Crystals that contain carbon compared by volume per atom, Debye temperature and estimated Vickers hardness

The table below lists the volume per atom, Debye temperature and estimated Vickers hardness of 9 crystals that contain carbon, calculated with MACE-MPA-0+D3(BJ) in MACE.

| crystal | volume per atom (Å³) | elastic Debye temperature (K) | estimated Vickers hardness (GPa) |
|---|---|---|---|
| SiC5N8 (R-3m) | 6.615 | 1141.96 | 22.58 |
| Si3GeC4 (P-43m) | 10.719 | 911.05 | 22.30 |
| Si7SnC8 (Cm) | 10.955 | 898.35 | 21.57 |
| Si7SnC8 (P3m1) | 11.004 | 898.08 | 21.51 |
| SiGe3C4 (P-43m) | 11.680 | 687.31 | 17.65 |
| Si3SnC4 (P-43m) | 11.500 | 736.85 | 17.36 |
| Al2InSi3C3N3 (P31m) | 11.007 | 779.05 | 17.27 |
| AlIn2Si3C3N3 (P31m) | 11.725 | 644.33 | 14.56 |
| SiSn3C4 (P-43m) | 14.497 | 446.77 | 9.95 |

The highest Debye temperature in the table belongs to SiC5N8 (1141.96 K), the lowest to SiSn3C4 (446.77 K). Without a single exception, the crystal ranked first in volume per atom is last in Debye temperature, and so on down the list.